Below are r2SCAN results for 8 crystals with the rutile structure. The calculations were run in VASP and give the transverse speed of sound, lattice parameter c, volume per atom and band gap of each crystal.

| crystal | transverse speed of sound (km/s) | c (Å) | volume per atom (Å³) | band gap (eV) |
|---|---|---|---|---|
| MgF2 | 4.21 | 3.04 | 10.73 | 8.11 |
| SiO2 | 7.31 | 2.67 | 7.80 | 6.48 |
| MgH2 | 5.13 | 2.99 | 9.97 | 4.38 |
| MnF2 | 2.72 | 3.29 | 13.01 | 3.01 |
| NiF2 | 2.96 | 3.06 | 11.01 | 2.99 |
| CoF2 | 2.80 | 3.18 | 11.52 | 1.73 |
| SnO2 | 3.79 | 3.21 | 12.14 | 1.73 |
| FeF2 | 2.83 | 3.33 | 11.99 | 1.22 |

The transverse speed of sound of SiO2 is the highest in this set, at 7.31 km/s. At the other end, MnF2 has a transverse speed of sound of 2.72 km/s. In this table, the transverse speed of sound mostly falls as the lattice parameter c rises. A few crystals may depart from this. SnO2 and NiF2 run against this trend. SnO2 has the larger lattice parameter c (3.21 Å against 3.06 Å). Yet its transverse speed of sound is higher, at 3.79 km/s against 2.96 km/s. Of the crystals listed, 5 contain fluorine. These have a mean transverse speed of sound of 3.10 km/s, compared with 5.41 km/s for the remainder.